For 11 films with (11-20) faces, surface energy and mean nearest-neighbour distance were computed with SevenNet-l3i5, using SevenNet, and are collected below.

| crystal | crystal structure | film | surface energy (J/m²) | mean nearest-neighbour distance (Å) |
|---|---|---|---|---|
| Nb3VN4(11-20) | P-6m2 | 7.3 Å | 1.6 | 2.074 |
| LiTaO3(11-20) | R3c | 7.7 Å | 1.2 | 1.917 |
| Ti2PBr(11-20) | P-6m2 | 10.1 Å | 1.0 | 2.511 |
| LiSbO3(11-20) | R-3 | 5.2 Å | 0.9 | 1.967 |
| Lu(11-20) | hcp | 7.0 Å | 0.8 | 3.378 |
| MgRuN2(11-20) | R3m | 8.2 Å | 0.6 | 1.895 |
| CdGeN2(11-20) | R3m | 8.4 Å | 0.5 | 1.933 |
| Ga3As2P(11-20) | P3m1 | 3.9 Å | 0.5 | 2.365 |
| KCaCO3F(11-20) | P-6m2 | 7.7 Å | 0.4 | 1.786 |
| AlGaBi2(11-20) | P3m1 | 6.7 Å | 0.3 | 2.720 |
| CoSe(11-20) | NiAs type | 3.5 Å | 0.1 | 2.342 |

Range of surface energy: from 0.1 J/m² for CoSe(11-20) up to 1.6 J/m² for Nb3VN4(11-20). Knowing the surface energy of a crystal here says little about its mean nearest-neighbour distance.